### Calculated work function and density of states near the Fermi level of films with (100) faces

Here we look at 10 films with (100) faces. Their work function and density of states near the Fermi level were calculated with TM, using VASP, and are collected in the table. The crystal structures used here had been relaxed beforehand with r2SCAN.

| crystal | crystal structure | film | work function (eV) | DOS within 0.2 eV of the Fermi level (states/eV per atom) |
|---|---|---|---|---|
| ZnGaCuIr(100) | I-4m2 | 9.5 Å | 4.53 | 0.348 |
| LaCuAuGe2(100) | I-4m2 | 4.3 Å | 4.04 | 0.368 |
| HfNbO4(100) | P-42_1m | 4.8 Å | 3.74 | 0.371 |
| Hf2TiN3(100) | P2_1/m | 5.4 Å | 3.99 | 0.416 |
| Sc2AlSi2(100) | P4/mbm | 13.1 Å | 3.57 | 0.456 |
| NbAl3(100) | I4/mmm | 7.6 Å | 4.38 | 0.597 |
| Al4CoNiRu2(100) | I4/mmm | 10.4 Å | 4.86 | 0.625 |
| Ta2Ni3(100) | P4/nmm | 9.4 Å | 4.30 | 0.856 |
| Zr2Sb(100) | I4/mmm | 10.2 Å | 3.63 | 1.069 |
| Pd8Mo(100) | I4/mmm | 8.2 Å | 4.90 | 1.224 |

If we sort the crystals by density of states near the Fermi level, the work function goes up and down without a clear pattern. In this set, no crystal has a work function above that of Pd8Mo(100) (4.90 eV), and none has one below that of Sc2AlSi2(100) (3.57 eV).